### Data on density of states near the Fermi level and surface energy for films that contain nickel

Calculations with PBE in VASP 6.6.1 give the density of states near the Fermi level and surface energy of 9 films that contain nickel, collected in the table.

| crystal | crystal structure | film | DOS within 0.2 eV of the Fermi level (states/eV per atom) | surface energy (J/m²) |
|---|---|---|---|---|
| CoNiSi2As2(11-20) | R3m | 4.1 Å | 0.4 | 0.74 |
| HfNi4As2(001) | P4_2/mnm | 9.4 Å | 0.8 | 1.51 |
| In2Ni3Sb2(010) | Cm | 8.1 Å | 0.6 | 0.88 |
| Ni4Pd(10-11) | R-3m | 6.7 Å | 1.7 | 1.89 |
| NiRu3(110) | Cmc2_1 | 13.5 Å | 1.3 | 2.98 |
| NiSb(10-10) | NiAs type | 3.4 Å | 1.2 | 0.77 |
| TiAl2Ni(100) | I4/mmm | 4.3 Å | 1.1 | 1.37 |
| MnInNi2(110) | Heusler | 6.4 Å | 0.7 | 1.33 |
| LiNi2Sn(110) | Heusler | 6.4 Å | 0.6 | 1.07 |

The surface energy spans from 0.74 J/m² for CoNiSi2As2(11-20) to 2.98 J/m² for NiRu3(110). A higher density of states near the Fermi level mostly goes with a higher surface energy. Compared with MnInNi2(110), NiSb(10-10) has a higher density of states near the Fermi level, 1.2 states/eV per atom against 0.7 states/eV per atom, and nevertheless a lower surface energy, 0.77 J/m² against 1.33 J/m².